**Calculated values of formation energy and effective hole mass for crystals of four elements**

I computed the formation energy and effective hole mass of 8 crystals of four elements at the r2SCAN+D3(BJ) level with VASP 6.6.1, and the table below summarizes the values.

```
crystal      structure  formation energy (eV/atom)  hole mass (mₑ)
Ga3In3Se4S2         Cm                       -0.68            0.34
BiSbTeSe2         P2/m                       -0.28            0.31
Al4GaAs3P2       I-4m2                       -0.60            0.28
Sb6Te4Se4S          Cm                       -0.22            0.26
Al8Sb4AsP3       I-4m2                       -0.39            0.25
In8Te3Se3S2         Pm                       -0.58            0.23
TiSn2Se2S4        P3m1                       -0.82            0.22
Bi2Sb4Te8Se         Cm                       -0.19            0.15
```

In this table I see no clear relation between the effective hole mass and the formation energy. Separating the 4 crystals that contain antimony from the rest gives mean formation energies of -0.27 eV/atom and -0.67 eV/atom, respectively.